### Crystals of three elements: minimum direct gap, effective hole mass and effective electron mass

Quantum ESPRESSO 7.5 was used to calculate minimum direct gap, effective hole mass and effective electron mass at the r2SCAN level for 6 crystals of three elements, and the table reports the values obtained. The geometries are those obtained from an earlier relaxation with LDA. The mean atomic mass is not a calculated result. It follows directly from the chemical formula.

| crystal | structure | mean atomic mass (u) | minimum direct gap (eV) | hole mass (mₑ) | electron mass (mₑ) |
|---|---|---|---|---|---|
| Ag3AuS2 | R32 | 97.45 | 1.8 | 0.77 | 0.42 |
| BaHI | P4/nmm | 88.41 | 3.0 | 0.73 | 0.46 |
| K3ICl2 | P-6m2 | 52.52 | 4.1 | 1.06 | 0.43 |
| Mg5ZnO6 | P-3m1 | 23.57 | 4.5 | 1.76 | 0.44 |
| TiSi4C5 | R3m | 22.03 | 1.8 | 0.69 | 1.01 |
| Si2CO6 | C2 | 18.24 | 7.3 | 2.77 | 0.51 |

The largest value of effective electron mass is found for TiSi4C5, the smallest for Ag3AuS2. The two values are 1.01 mₑ and 0.42 mₑ. Crystals with a higher mean atomic mass mostly have a smaller effective electron mass. The tendency does not hold for BaHI compared with K3ICl2. Although the mean atomic mass of BaHI is higher (88.41 u against 52.52 u), its effective electron mass, 0.46 mₑ, is larger than the 0.43 mₑ of K3ICl2.